The table below lists the bulk modulus, electronic permittivity and density of 6 crystals that contain titanium. All values were calculated with PBEsol in the unnamed plane-wave code.

| crystal | bulk modulus (GPa) | electronic relative permittivity | density (g/cm³) |
|---|---|---|---|
| TiSiO4 (F-43m) | 116.54 | 2.598 | 1.886 |
| Cs4TiGeCl12 (R-3m) | 11.42 | 3.150 | 3.369 |
| Ba2HfTiO6 (Amm2) | 143.93 | 5.151 | 7.258 |
| TiO2 (C2/m) | 194.83 | 6.075 | 3.743 |
| SrMgTi2O6 (Fm-3m) | 189.90 | 6.364 | 4.425 |
| KLaTi2O6 (Amm2) | 163.60 | 6.428 | 5.216 |

In the bulk modulus column, the top value is found for TiO2 and the bottom value for Cs4TiGeCl12, 194.83 GPa and 11.42 GPa respectively. The bulk modulus and the electronic permittivity move mostly in the same direction: a higher bulk modulus usually goes with a higher electronic permittivity. Compare TiO2 with KLaTi2O6: although TiO2 has the higher bulk modulus, 194.83 GPa as opposed to 163.60 GPa, its electronic permittivity (6.075) is lower than that of KLaTi2O6 (6.428).